We report the longitudinal speed of sound, formation energy, transverse speed of sound and Poisson's ratio of 11 crystals of space group P4/mmm, calculated at the MACE-MPA-0 level with MACE 0.3.16.

```
crystal     longitudinal speed of sound (km/s)  formation energy (eV/atom)  transverse speed of sound (km/s)  Poisson's ratio
Li6BiSb                                  3.902                       −0.59                             2.456            0.172
NbWGe4                                   5.561                       −0.12                             3.328            0.221
Sc2PI3                                   3.993                       −0.94                             2.326            0.243
Mn6Hg2CN                                 4.725                       −0.02                             2.750            0.244
Sr2ZrHfO6                                6.771                       −3.44                             3.881            0.255
Sr2ScNbO6                                7.265                       −3.18                             4.138            0.260
ScPb2AsO6                                5.288                       −1.80                             2.864            0.292
Ga2Fe                                    4.500                       −0.14                             2.411            0.298
Ba3ZrRu2O9                               6.147                       −2.36                             3.277            0.302
TaCo2Ru                                  5.610                       −0.21                             2.959            0.307
MnAl2Ag                                  5.283                       −0.18                             2.704            0.323
```

The transverse speed of sound is highest for Sr2ScNbO6, at 4.138 km/s, and lowest for Sc2PI3, at 2.326 km/s. A higher transverse speed of sound is, for the most part, accompanied by a higher longitudinal speed of sound. Comparing Li6BiSb with Sc2PI3 illustrates a departure from the trend. With a transverse speed of sound of 2.456 km/s against 2.326 km/s, Li6BiSb might be expected to follow the pattern, yet its longitudinal speed of sound of 3.902 km/s is lower than the 3.993 km/s found for Sc2PI3. Averaged over the 4 crystals that contain oxygen, the transverse speed of sound is 3.540 km/s. For the other crystals the mean is 2.705 km/s.